# Results for crystals of the NiAs type: lattice parameter c and c-axis product of resistivity and mean free path

The values in the table come from PBEsol calculations in VASP and give the lattice parameter c and c-axis product of resistivity and mean free path of 8 crystals of the NiAs type.

| crystal | c (Å) | c-axis product of resistivity and mean free path (×10⁻¹⁶ Ω m²) |
|---|---|---|
| CdRh | 4.8261 | 4.225 |
| PtTe | 5.5378 | 5.740 |
| PdS | 5.6536 | 8.523 |
| TiAs | 6.0828 | 8.997 |
| ScS | 6.3827 | 9.852 |
| RhBi | 5.6336 | 11.509 |
| ScTe | 6.9454 | 12.436 |
| ZrTe | 7.8642 | 32.234 |

The lattice parameter c and the c-axis product of resistivity and mean free path largely go together: a larger lattice parameter c usually comes with a larger c-axis product of resistivity and mean free path. TiAs and RhBi go against this tendency: TiAs has the larger lattice parameter c (6.0828 Å against 5.6336 Å), yet its c-axis product of resistivity and mean free path is smaller (8.997 ×10⁻¹⁶ Ω m² against 11.509 ×10⁻¹⁶ Ω m²). The lattice parameter c ranges from 4.8261 Å for CdRh to 7.8642 Å for ZrTe. The 3 crystals that contain tellurium have a mean lattice parameter c of 6.7825 Å, the others a mean of 5.7158 Å.